For 19 crystals of the Cu3Au type we ran PBEsol calculations in the unnamed plane-wave code. The table shows the resulting Drude plasma energy, volume per atom, electron mean free path at 300 K and phonon-limited resistivity at 300 K.

| crystal | Drude plasma energy (eV) | volume per atom (Å³) | electron mean free path at 300 K (nm) | resistivity from phonons at 300 K (μΩ cm) |
|---|---|---|---|---|
| TiPd3 | 2.63 | 14.5 | 43.5 | 12 |
| Sc3In | 3.18 | 22.2 | 2.0 | 74 |
| Zr3Al | 3.80 | 20.3 | 4.9 | 32 |
| TaPt3 | 4.37 | 15.4 | 1.7 | 59 |
| TaCo3 | 4.41 | 11.6 | 9.8 | 12 |
| ScZr3 | 5.01 | 22.3 | 2.0 | 48 |
| TiRh3 | 6.12 | 13.7 | 7.2 | 12 |
| Li3Cu | 6.13 | 14.7 | 8.3 | 14 |
| AgPt3 | 6.57 | 15.3 | 12.0 | 7 |
| LuIn3 | 6.65 | 23.1 | 10.2 | 12 |
| ZrAl3 | 6.73 | 16.9 | 10.7 | 9 |
| CuAu3 | 6.89 | 15.7 | 27.0 | 5 |
| Ag3Pt | 7.11 | 16.1 | 38.2 | 3 |
| Cu3Au | 7.23 | 12.8 | 32.1 | 3 |
| Ag3Pd | 7.30 | 16.1 | 51.6 | 2 |
| Ru3Mo | 7.93 | 13.8 | 6.9 | 11 |
| Ag3Sn | 8.00 | 18.2 | 13.3 | 7 |
| MgAg3 | 8.65 | 17.0 | 29.1 | 3 |
| LiAl3 | 8.69 | 16.0 | 17.8 | 5 |

We do not see any clear link between volume per atom and electron mean free path at 300 K for these crystals. Compare Ag3Pt and LiAl3. Their volume per atom is close (16.1 Å³ versus 16.0 Å³), while their electron mean free path at 300 K is not (38.2 nm versus 17.8 nm). The volume per atom ranges from 11.6 Å³ for TaCo3 up to 23.1 Å³ for LuIn3.